# Mean nearest-neighbour distance, surface energy, density of states near the Fermi level and work function of films that contain tantalum

Here we have 11 films that contain tantalum, and for each one the table lists the mean nearest-neighbour distance, surface energy, density of states near the Fermi level and work function, which we calculated with LDA in Quantum ESPRESSO.

| crystal | crystal structure | film | mean nearest-neighbour distance (Å) | surface energy (J/m²) | DOS within 0.2 eV of the Fermi level (states/eV per atom) | work function (eV) |
|---|---|---|---|---|---|---|
| Ta2Si(101) | I4/mcm | 5.8 Å | 2.538 | 3.0 | 0.8 | 4.2 |
| TaRuO4(100) | Cmmm | 6.4 Å | 1.903 | 1.6 | 0.8 | 5.1 |
| TaAl2Ni(100) | I-4m2 | 7.5 Å | 2.485 | 2.1 | 0.8 | 4.3 |
| Ta2Nb2BC(10-10) | P-3m1 | 5.4 Å | 2.229 | 2.8 | 0.8 | 4.1 |
| Ta2VC3(001) | Immm | 4.6 Å | 2.103 | 4.1 | 0.7 | 4.5 |
| HfTaN2(11-20) | P-6m2 | 7.5 Å | 2.096 | 3.0 | 0.6 | 4.4 |
| TaNbN2(11-20) | P-6m2 | 8.8 Å | 2.127 | 3.5 | 0.5 | 4.5 |
| TaNbC2(11-20) | R-3m | 6.2 Å | 2.102 | 3.7 | 0.4 | 4.4 |
| TaMoN2(10-10) | P-3m1 | 9.9 Å | 2.117 | 2.5 | 0.4 | 4.6 |
| Ta2NbN3(010) | Ima2 | 13.4 Å | 2.032 | 3.7 | 0.4 | 4.8 |
| Ta5VC6(100) | C2/m | 13.2 Å | 2.119 | 1.7 | 0.3 | 3.9 |

There's a tendency here in the other direction. Where the mean nearest-neighbour distance is larger, the work function is usually smaller. Not every crystal fits, though. TaAl2Ni(100) has a mean nearest-neighbour distance of 2.485 Å against 2.119 Å for Ta5VC6(100), but its work function, at 4.3 eV, is larger than the 3.9 eV of Ta5VC6(100). The work function spans from 3.9 eV for Ta5VC6(100) up to 5.1 eV for TaRuO4(100). The 4 crystals that contain carbon have a mean work function of 4.2 eV, and the rest have one of 4.6 eV.